Values of volume per atom and density for crystals of space group Cm

We calculated volume per atom and density for 8 crystals of space group Cm. The method was PBE and the program was VASP 6.6.1. The results are collected in the table below. Keep in mind that the mean atomic mass is fixed by the formula. It is not an outcome of the calculations.

```
crystal,volume per atom (Å³),mean atomic mass (u),density (g/cm³)
Ho2O,19.2,115.3,10.0
In5Bi7Te5Se7,32.0,134.5,7.0
Sn15Se17,28.3,97.6,5.7
Al3In8N12,14.9,50.8,5.6
Zn4SeO3,14.7,48.6,5.5
Ga3AlN4,11.5,36.5,5.3
GaAl3As4,23.7,56.3,3.9
Al2Cu,16.5,39.2,3.9
```

For most crystals here, the mean atomic mass and the volume per atom change in the same direction. A higher mean atomic mass usually comes with a larger volume per atom. Not every pair fits. Compare Ho2O (mean atomic mass 115.3 u, volume per atom 19.2 Å³) with Sn15Se17 (mean atomic mass 97.6 u, volume per atom 28.3 Å³). The mean atomic mass is higher for Ho2O, and yet the volume per atom is smaller.